**Results on mean nearest-neighbour distance and net spin moment per atom for crystals that contain oxygen**

The following table gives calculated values for 13 crystals that contain oxygen. The mean nearest-neighbour distance and net spin moment per atom were computed with revPBE, and all runs were performed with SIESTA.

| crystal | structure | mean nearest-neighbour distance (Å) | net moment per atom (μB) |
|---|---|---|---|
| ZnFeO2 | C2/m | 2.14 | 0.00 |
| Ti3WO8 | Cmmm | 1.97 | 0.08 |
| BaCo2AsPO8 | R3 | 1.82 | 0.46 |
| ZnCuO2 | P-4m2 | 2.00 | 0.23 |
| Mn4ZnO8 | C2/m | 1.96 | 0.13 |
| CrSeO4 | C2/c | 1.80 | 0.67 |
| NbVO4 | Cmmm | 2.01 | 0.33 |
| MnCd3O4 | P4/mmm | 2.37 | 0.00 |
| MnAs2O6 | P-31m | 1.93 | 0.56 |
| TiIrO3 | R3c | 2.00 | 0.19 |
| Ba2VSbO6 | Pm | 2.04 | 0.07 |
| VWO4 | Cmmm | 1.98 | 0.37 |
| TaVO4 | Cmmm | 2.01 | 0.33 |

- The 3 crystals that contain zinc have a mean net spin moment per atom of 0.12 μB, compared with 0.31 μB for the others.
- Where the net spin moment per atom is larger, the mean nearest-neighbour distance is usually smaller.
- One departure from the trend concerns NbVO4 and Ti3WO8. With a net spin moment per atom of 0.33 μB, NbVO4 lies above Ti3WO8 at 0.08 μB, but its mean nearest-neighbour distance, 2.01 Å, is larger than that of Ti3WO8, 1.97 Å.